Results for crystals of space group I-4m2: band gaps

For 9 crystals of space group I-4m2, the band gaps were computed with GPAW 26.7.0 using WC. The values are collected in the table below. For the structures themselves, a prior relaxation with r2SCAN was used. Strictly speaking, the mean atomic mass is not an outcome of the calculations but a consequence of the composition given by the formula.

```
crystal      band gap (eV)  mean atomic mass (u)
Au4NF                0.000                136.81
GeBi2Te2Se2          0.000                129.10
SnAs2Se4             0.000                 83.49
Sc2GeTe4             0.191                 96.13
Si5Sn                0.204                 43.19
Ga2InAs2P            0.307                 72.51
Al2GaSb3             0.696                 81.49
Al2GaAs3             1.225                 58.08
Al2GaP3              1.509                 36.10
```

Where the mean atomic mass is higher, the band gap is usually smaller. The tendency is not without exceptions. Thus Al2GaSb3 has a higher mean atomic mass than Si5Sn (81.49 u against 43.19 u), yet its band gap is larger: 0.696 eV compared with 0.204 eV. Down the group, the band gap declines without interruption: Al2GaP3 1.509 eV, Al2GaAs3 1.225 eV, Al2GaSb3 0.696 eV. Calculations with WC tend to give band gaps smaller than the measured ones.